Crystals of space group Immm: density and mean nearest-neighbour distance

Calculations with r2SCAN in the unnamed code gave the density and mean nearest-neighbour distance of the 11 crystals of space group Immm in this table. The mean atomic mass follows directly from the formula and is not a calculated value.

| crystal | mean atomic mass (u) | density (g/cm³) | mean nearest-neighbour distance (Å) |
|---|---|---|---|
| TiSi3O8 | 22 | 4.259 | 1.782 |
| Ca2CuO3 | 32 | 4.281 | 2.046 |
| TiGe3O8 | 33 | 5.673 | 1.887 |
| Sr2PdO3 | 55 | 6.053 | 2.172 |
| Ba2CuO3 | 64 | 6.281 | 2.195 |
| TiSn3O8 | 44 | 6.303 | 2.002 |
| Cd3Se2S | 88 | 6.612 | 2.773 |
| Lu2Se3 | 117 | 7.128 | 2.789 |
| W3SnO8 | 67 | 9.630 | 1.997 |
| CuPb2O3 | 88 | 9.648 | 2.151 |
| Ta3Mo2C5 | 79 | 12.194 | 2.207 |

Crystals with a larger mean nearest-neighbour distance mostly have a higher mean atomic mass. Compare Ca2CuO3 and W3SnO8: Ca2CuO3 has the larger mean nearest-neighbour distance (2.046 Å, 1.997 Å), but the lower mean atomic mass (32 u, 67 u). The mean nearest-neighbour distance grows at every step along TiSi3O8 1.782 Å, TiGe3O8 1.887 Å, TiSn3O8 2.002 Å, where one element moves down its group. The mean nearest-neighbour distance ranges from 1.782 Å for TiSi3O8 to 2.789 Å for Lu2Se3.